We calculate the change in volume per atom and distance to the site's neighbours of 6 point defects in crystals that contain silicon with CHGNet 0.3.0+D3(BJ), using the chgnet package, and collect the results in the table below.

```json
[
  {"crystal": "SiC", "crystal structure": "P6_3mc", "defect": "12.5% P", "change in volume (%)": 7.2, "mean distance to neighbours (Å)": 2.23},
  {"crystal": "SiSeS", "crystal structure": "P3m1", "defect": "Sb-doped, cell of 27 atoms", "change in volume (%)": 3.0, "mean distance to neighbours (Å)": 2.58},
  {"crystal": "SiS2", "crystal structure": "CdI2 type", "defect": "Ge-doped, cell of 27 atoms", "change in volume (%)": 1.5, "mean distance to neighbours (Å)": 2.38},
  {"crystal": "Si6SnC7", "crystal structure": "R3m", "defect": "14.3% B", "change in volume (%)": 1.3, "mean distance to neighbours (Å)": 2.17},
  {"crystal": "Si3N4", "crystal structure": "P6_3/m", "defect": "C-doped, cell of 28 atoms", "change in volume (%)": 0.9, "mean distance to neighbours (Å)": 1.76},
  {"crystal": "SiSnC2", "crystal structure": "P-4m2", "defect": "N-doped, cell of 32 atoms", "change in volume (%)": -0.3, "mean distance to neighbours (Å)": 2.05}
]
```

You can see a tendency for the distance to the site's neighbours to be larger where the change in volume per atom is larger. SiC with 12.5% P and Sb-doped SiSeS go against the tendency. The change in volume per atom of SiC with 12.5% P is larger (7.2 %, compared with 3.0 %), and still its distance to the site's neighbours is smaller: 2.23 Å compared with 2.58 Å. Of all entries, SiC with 12.5% P shows the largest change in volume per atom (7.2 %) and N-doped SiSnC2 the smallest (-0.3 %).